### Log entry: minimum direct gap and minimum optical phonon frequency of crystals that contain indium

The table below lists minimum direct gap and minimum optical phonon frequency for 10 crystals that contain indium, all calculated with PBE+D3 in SIESTA 5.4.2.

| crystal | structure | minimum direct gap (eV) | min. optical phonon at Γ (cm⁻¹) |
|---|---|---|---|
| InAgTeS | I2_12_12_1 | 0.358 | 13.48 |
| In4TeSeS2 | P3m1 | 0.206 | 19.23 |
| In2SeS | P-6m2 | 0.325 | 22.43 |
| InTe | P6_3/mmc | 0.170 | 22.64 |
| InAgI4 | P2/m | 0.776 | 41.37 |
| GaInSe2 | R3m | 0.243 | 46.95 |
| InSe | C2/m | 1.121 | 50.17 |
| GaInS2 | R3m | 0.883 | 59.07 |
| In3BP4 | P-43m | 1.000 | 68.57 |
| Al2InAsP2 | I-4m2 | 1.802 | 76.78 |

The minimum optical phonon frequency runs from 13.48 cm⁻¹ for InAgTeS up to 76.78 cm⁻¹ for Al2InAsP2. There is a general tendency for a larger minimum direct gap to come with a higher minimum optical phonon frequency. Not every pair follows it. For InAgTeS the minimum direct gap is 0.358 eV and for InTe it is 0.170 eV, but the minimum optical phonon frequency of InAgTeS (13.48 cm⁻¹) is lower than that of InTe (22.64 cm⁻¹). The 3 crystals that contain tellurium have a mean minimum optical phonon frequency of 18.45 cm⁻¹. For the others the mean is 52.19 cm⁻¹.